Calculated band gaps of crystals of space group Imm2

This entry covers 12 crystals of space group Imm2. Their band gaps were calculated with WC, using GPAW 26.7.0. r2SCAN was used for the preceding structure relaxation. The column of mean atomic mass comes from the formula, not from the calculations. The band gaps here come from WC. Such values are usually smaller than measured ones.

| crystal | band gap (eV) | mean atomic mass (u) |
|---|---|---|
| AlB2N3 | 3.0 | 15.1 |
| B3PN2 | 0.7 | 15.2 |
| SiC3 | 0.5 | 16.0 |
| TiSi2GeO8 | 1.7 | 25.4 |
| YScInN3 | 1.1 | 48.5 |
| Al3SbAs2 | 1.0 | 58.8 |
| Ga2Se2S | 1.2 | 65.9 |
| In2Se2S | 0.6 | 83.9 |
| GaIn4As5 | 0.0 | 90.4 |
| AlGaIn6Sb6P2 | 0.0 | 98.6 |
| Ga3In2Sb5 | 0.0 | 104.8 |
| Hg3Te2Se | 0.0 | 156.0 |

The mean atomic mass hardly separates AlB2N3 (15.1 u) from B3PN2 (15.2 u). The band gap does, with 3.0 eV against 0.7 eV. Where the mean atomic mass is higher, the band gap is mostly smaller.

Ga2Se2S and SiC3 do not fit the tendency. The mean atomic mass is 65.9 u for Ga2Se2S and 16.0 u for SiC3. The band gap is 1.2 eV for Ga2Se2S and 0.5 eV for SiC3, so the band gap of Ga2Se2S is larger. The mean band gap is 1.6 eV for the 3 crystals that contain nitrogen. It is 0.6 eV for the remaining ones.